The following 8 crystals of the WC type are listed with their density, lattice parameter a and density of states near the Fermi level, as calculated in VASP with PBEsol+SOC.

| crystal | density (g/cm³) | a (Å) | DOS within 0.2 eV of the Fermi level (states/eV per atom) |
|---|---|---|---|
| ZrSe | 7.3 | 3.532 | 0.1 |
| HfSe | 11.4 | 3.471 | 0.1 |
| TiSe | 6.4 | 3.371 | 0.2 |
| VSe | 7.2 | 3.277 | 0.9 |
| NbN | 8.2 | 2.951 | 0.1 |
| TaN | 15.2 | 2.927 | 0.0 |
| WN | 16.4 | 2.843 | 0.5 |
| CuIr | 16.2 | 2.655 | 1.1 |

The lattice parameter a of ZrSe, 3.532 Å, is the largest in the table. That of CuIr, 2.655 Å, is the smallest. Crystals with a larger lattice parameter a mostly have a lower density. The tendency does not hold for ZrSe and TiSe. Although the lattice parameter a of ZrSe (3.532 Å) is larger than that of TiSe (3.371 Å), its density (7.3 g/cm³) is higher than that of TiSe (6.4 g/cm³). With only one element changing down its group, the lattice parameter a does not move monotonically (TiSe 3.371 Å, ZrSe 3.532 Å, HfSe 3.471 Å). Mean lattice parameter a: 3.413 Å for the 4 crystals that contain selenium, 2.844 Å for the rest.